### Elastic constant C12, lattice parameter a and Poisson's ratio across crystals of space group I-42d, computed values

Each of the 12 crystals of space group I-42d in the table was calculated with PET-OMat-S+D3(BJ) in UPET, and the columns give the elastic constant C12, lattice parameter a and Poisson's ratio that came out.

```
crystal,C12 (GPa),a (Å),Poisson's ratio
In2GeTe,33.31,6.379,0.3030
LiInS2,33.54,5.639,0.3228
LiBS2,36.45,5.319,0.2863
Cd2TeS,41.91,6.200,0.3734
CdPbAs2,42.43,6.194,0.3713
Zn2TeSe,44.88,5.877,0.3096
MgPbP2,45.10,5.926,0.3340
GaAuTe2,45.66,6.238,0.3369
Cd2SeS,48.38,5.996,0.3710
MgSiP2,57.95,5.723,0.3139
Hf2InPt2Sb,111.03,6.309,0.3016
Ti2GaPt2Sb,122.72,6.057,0.3308
```

For this set of crystals there is no obvious connection between the Poisson's ratio and the lattice parameter a. In the Poisson's ratio column the two ends are Cd2TeS and LiBS2: Cd2TeS has the highest Poisson's ratio with 0.3734, and LiBS2 the lowest Poisson's ratio with 0.2863. Of the crystals in the table, 3 contain cadmium. Their mean Poisson's ratio is 0.3719, while the others have a mean of 0.3154.